Electron affinity, ionisation energy and band gap for a set of films that contain oxygen

This table holds calculated electron affinity, ionisation energy and band gap for 9 films that contain oxygen. The calculations were done in GPAW at the PBE level. All structures come from a preceding relaxation carried out with PBEsol.

```
crystal              crystal structure                    film  electron affinity (eV)  ionisation energy (eV)  band gap (eV)
CaSO4(110)                       F-43m                   6.0 Å                    2.27                   7.408            5.1
LiAlO2(001)                   P4_12_12                   9.4 Å                    2.42                   6.285            3.9
AlGaO3(0001)                       R-3                  17.7 Å                    2.74                   6.582            3.8
ScAlO3(11-20)                      R3m                  11.2 Å                    2.57                   6.368            3.8
Si5Se2O8(0001)                       –  9 Å, Se at the surface                    4.01                   6.445            2.4
SiGeO4(010)                       Cmmm                  15.3 Å                    5.33                   7.651            2.3
MgZnO2(11-20)                     P3m1                   6.5 Å                    3.50                   5.765            2.3
Mg2Zn5Cd3O10(11-20)                  –  8 Å, Mg at the surface                    4.39                   5.587            1.2
LiInO2(001)                   I4_1/amd                   7.0 Å                    4.27                   5.275            1.0
```

No crystal in the table exceeds the band gap of CaSO4(110), which is 5.1 eV, and none falls below that of LiInO2(001), which is 1.0 eV. On the whole, a larger band gap goes together with a smaller electron affinity in this table. The tendency does not hold for SiGeO4(010) and LiInO2(001). With 2.3 eV against 1.0 eV, SiGeO4(010) has the larger band gap, but with 5.33 eV against 4.27 eV, its electron affinity is larger.